### Computed values for crystals that contain gallium: Fermi velocity and mean nearest-neighbour distance

The table below lists the Fermi velocity and mean nearest-neighbour distance of 18 crystals that contain gallium, all calculated with PBE in Quantum ESPRESSO 7.5.

| crystal | structure | mean Fermi velocity (×10⁵ m/s) | mean nearest-neighbour distance (Å) |
|---|---|---|---|
| V3Ga | Cmmm | 2.830 | 2.602 |
| La3Ga | Cu3Au type | 3.141 | 3.502 |
| GaPt3 | Cu3Au type | 3.401 | 2.785 |
| GaCuO2 | P4/mmm | 4.082 | 2.065 |
| AlGaAsN | R3m | 4.758 | 2.078 |
| GaSbAs2 | P-4m2 | 5.139 | 2.600 |
| GaSbP2 | P-4m2 | 5.194 | 2.486 |
| SrGa2 | P6/mmm | 5.199 | 2.836 |
| Ga2SbN | R3m | 5.223 | 2.174 |
| GaNiCuPt | F-43m | 5.315 | 2.578 |
| GaInSbN | Cm | 6.074 | 2.054 |
| GaInP2 | R-3m | 6.653 | 2.638 |
| GaBSbP | Pmm2 | 7.040 | 2.169 |
| GaInSe2 | P4/mmm | 7.698 | 2.862 |
| GaP | rock salt | 8.042 | 2.578 |
| ZnGa2Pt | P-3m1 | 8.267 | 2.589 |
| GaSe | rock salt | 9.341 | 2.766 |
| GaSb | P4/mmm | 10.021 | 3.257 |

No clear connection between the mean nearest-neighbour distance and the Fermi velocity can be seen among these crystals. The Fermi velocity ranges from 2.830 ×10⁵ m/s for V3Ga to 10.021 ×10⁵ m/s for GaSb.